Here are the density, Fermi velocity and lattice parameter a of 10 crystals of the WC type. None of these values is taken from experiment: each comes from my own TPSS calculation in VASP 6.6.1.

```
crystal  density (g/cm³)  mean Fermi velocity (×10⁵ m/s)  a (Å)
PbBi              11.160                            11.2   3.46
PbSb               9.415                            11.0   3.39
AlAg               6.814                            10.1   2.92
PbAs               9.251                             9.2   3.32
InP                5.570                             8.3   3.81
WN                15.835                             7.0   2.86
MoN                8.954                             6.3   2.87
InN                8.025                             3.9   3.24
CrN                6.827                             3.3   2.67
TiN                5.227                             2.7   2.90
```

Crystals with a larger lattice parameter a mostly have a higher Fermi velocity as well. Not every pair follows this. For InP the lattice parameter a is 3.81 Å and for PbSb it is 3.39 Å, so InP has the larger lattice parameter a, yet the Fermi velocity of InP, 8.3 ×10⁵ m/s, is lower than that of PbSb, 11.0 ×10⁵ m/s. Likewise, InN has a larger lattice parameter a than WN (3.24 Å against 2.86 Å), but I find its Fermi velocity to be lower: 3.9 ×10⁵ m/s against 7.0 ×10⁵ m/s. In the series PbAs 3.32 Å, PbSb 3.39 Å, PbBi 3.46 Å, one element moves down its group and the lattice parameter a increases every time. In this table InP has the largest lattice parameter a, 3.81 Å, and CrN the smallest, 2.67 Å. The 5 crystals that contain nitrogen have a mean lattice parameter a of 2.91 Å. For the others the mean is 3.38 Å.